## Table of point defects in crystals that contain aluminium: distance to the site's neighbours and maximum gap near the Fermi level

Below, the distance to the site's neighbours and maximum gap near the Fermi level of 11 point defects in crystals that contain aluminium are shown. These values were obtained from LDA calculations in VASP 6.6.1.

| crystal | crystal structure | defect | mean distance to neighbours (Å) | max. gap near the Fermi level (eV) |
|---|---|---|---|---|
| Al5GaN6 | P31m | 20% Zn | 1.984 | 3.42 |
| LaScAlBiO6 | R3 | Sn-doped, cell of 40 atoms | 2.045 | 2.30 |
| Al3InN4 | Pm-3m | 6.25% C | 2.088 | 2.25 |
| AlGaO3 | R3c | 8.33% F | 2.118 | 3.00 |
| GaAlAs2 | R3m | P-doped, cell of 28 atoms | 2.366 | 0.92 |
| Al3AsP2 | I-4m2 | Ge-doped, cell of 30 atoms | 2.377 | 1.32 |
| AlAs | wurtzite | 5.56% Zn | 2.417 | 1.60 |
| Al2CdS4 | spinel | In-doped, cell of 28 atoms | 2.482 | 1.82 |
| Al2Ga2SbP3 | R3m | Te-doped, cell of 32 atoms | 2.652 | 0.31 |
| Al3As2P | Imm2 | Te-doped, cell of 30 atoms | 2.671 | 1.30 |
| AlSb | wurtzite | Te-doped, +2.25% biaxial strain in the (0001) plane, cell of 36 atoms | 2.762 | 0.45 |

On the whole, the distance to the site's neighbours is smaller in crystals whose maximum gap near the Fermi level is larger. The trend is not without exceptions. One exception is In-doped Al2CdS4 compared with P-doped GaAlAs2: In-doped Al2CdS4 has the larger maximum gap near the Fermi level of the two (1.82 eV against 0.92 eV), yet its distance to the site's neighbours is larger (2.482 Å against 2.366 Å). The distance to the site's neighbours ranges from 1.984 Å for Al5GaN6 with 20% Zn to 2.762 Å for Te-doped AlSb.